# Maximum atomic spin moment and density of states near the Fermi level in films with (110) faces

Calculations with vdW-DF-C09 in SIESTA 5.4.2 give the maximum atomic spin moment and density of states near the Fermi level of the 7 films with (110) faces shown in the table. The calculations use structures relaxed earlier with PBEsol.

| crystal | crystal structure | film | max. spin moment of an atom (μB) | DOS within 0.2 eV of the Fermi level (states/eV per atom) |
|---|---|---|---|---|
| Mn2NiPd(110) | P4/mmm | 8.1 Å | 3.923 | 0.6 |
| Al5Fe2Ni7(110) | – | 14 Å, Fe at the surface | 2.955 | 0.6 |
| ZrV2Pt2Si(110) | – | 8 Å, Zr at the surface | 1.778 | 0.7 |
| Al2CoAg(110) | P4/mmm | 4.0 Å | 0.179 | 0.7 |
| VPtSi(110) | – | 8 Å, Si at the surface | 1.722 | 0.9 |
| NbV2Pt2Si(110) | – | 8 Å, Nb at the surface | 1.690 | 1.1 |
| NiPt(110) | P4/mmm | 5.7 Å | 0.805 | 1.8 |

Maximum atomic spin moment and density of states near the Fermi level tend to move in opposite directions, a larger maximum atomic spin moment mostly going with a lower density of states near the Fermi level. Although the maximum atomic spin moment of NbV2Pt2Si(110) is larger than that of Al2CoAg(110) (1.690 μB against 0.179 μB), its density of states near the Fermi level is higher (1.1 states/eV per atom against 0.7 states/eV per atom). For the 4 crystals that contain platinum, the mean density of states near the Fermi level is 1.1 states/eV per atom, against 0.6 states/eV per atom for the others.